# Films with (11-20) faces, calculated mean nearest-neighbour distance and work function

Calculations with PBE in the unnamed plane-wave code gave mean nearest-neighbour distance and work function for 15 films with (11-20) faces, as tabulated below.

| crystal | crystal structure | film | mean nearest-neighbour distance (Å) | work function (eV) |
|---|---|---|---|---|
| Li5Al4(11-20) | P-3m1 | 4.5 Å | 2.665 | 3.00 |
| LiZr3Hf2(11-20) | – | 10 Å, Li at the surface | 3.064 | 3.14 |
| Ti2AlN(11-20) | P6_3/mmc | 4.5 Å | 2.181 | 3.69 |
| Bi(11-20) | R-3m | 4.6 Å | 3.072 | 4.03 |
| HfWN2(11-20) | P-6m2 | 5.9 Å | 2.097 | 4.12 |
| MoC(11-20) | WC type | 4.4 Å | 2.075 | 4.21 |
| TaW2MoN4(11-20) | P3m1 | 5.7 Å | 2.078 | 4.28 |
| InCu2Sb(11-20) | P-6m2 | 12.6 Å | 2.608 | 4.33 |
| WN(11-20) | WC type | 10.0 Å | 2.152 | 4.45 |
| AlAg(11-20) | R-3m | 4.4 Å | 2.803 | 4.46 |
| Co4Ni2Rh(11-20) | R3m | 6.4 Å | 2.398 | 4.46 |
| SiGe2Pb(11-20) | R3m | 10.6 Å | 2.514 | 4.52 |
| Fe3Co2Ni(11-20) | P-3m1 | 6.0 Å | 2.415 | 4.78 |
| NiPtSi(11-20) | P3m1 | 3.9 Å | 2.288 | 4.98 |
| CuAu6(11-20) | R-3m | 4.4 Å | 2.762 | 4.99 |

In this table, work function and mean nearest-neighbour distance show no clear relation. TaW2MoN4(11-20) (work function 4.28 eV, mean nearest-neighbour distance 2.078 Å) and InCu2Sb(11-20) (work function 4.33 eV, mean nearest-neighbour distance 2.608 Å) match closely in work function but not in mean nearest-neighbour distance. Mean work function is 3.72 eV for the 3 crystals that contain aluminium and 4.36 eV for the rest. CuAu6(11-20) has the largest work function, 4.99 eV, and Li5Al4(11-20) the smallest, 3.00 eV.